Crystals that contain lithium and their minimum direct gaps

This page gathers minimum direct gaps for 10 crystals that contain lithium. None of these numbers are measured. They come from HSE06@PBE calculations run in GPAW 26.7.0. The geometries come from an earlier relaxation with PBE. Unlike the other columns, the mean atomic mass is taken from the formula and not from the calculations.

| crystal | structure | minimum direct gap (eV) | mean atomic mass (u) |
|---|---|---|---|
| Li2IrReO6 | R-3 | 1.467 | 49 |
| Li2P3 | C2/m | 1.472 | 21 |
| Li6AsP | P-6m2 | 2.707 | 18 |
| LiTeH | Pmc2_1 | 2.896 | 45 |
| Li6Br3N | I4/m | 3.502 | 30 |
| Li6TaNbO16 | C2 | 4.564 | 24 |
| LiC | Immm | 4.651 | 9 |
| CsLiTeO4 | I-4 | 4.656 | 47 |
| LiI | NiAs type | 5.196 | 67 |
| K4LiGaF8 | C2/m | 6.886 | 28 |

K4LiGaF8 comes out on top in minimum direct gap, at 6.886 eV, while Li2IrReO6 sits at the bottom with 1.467 eV. Sorting by mean atomic mass does not bring any clear order into minimum direct gap for this set.